Listed: work function and density of states near the Fermi level of 7 films with (001) faces, computed with PBE in SIESTA 5.4.2.

```
crystal     crystal structure                     film  work function (eV)  DOS within 0.2 eV of the Fermi level (states/eV per atom)
LaSb(001)                   –  13 Å, La at the surface                3.55                                                       0.12
GaPt(001)                   –   8 Å, Pt at the surface                4.56                                                       0.31
VO2(001)               rutile                    4.3 Å                4.70                                                       0.37
Al2Ga(001)               Immm                    8.7 Å                3.79                                                       0.45
PdSe2(001)               Pa-3                   12.5 Å                4.90                                                       0.45
In(001)                   fcc                    9.6 Å                3.71                                                       0.46
Fe(001)                 Fd-3m                    6.1 Å                3.57                                                       0.94
```

No clear relation between the density of states near the Fermi level and the work function is seen in this table. The density of states near the Fermi level ranges from 0.12 states/eV per atom for LaSb(001) to 0.94 states/eV per atom for Fe(001).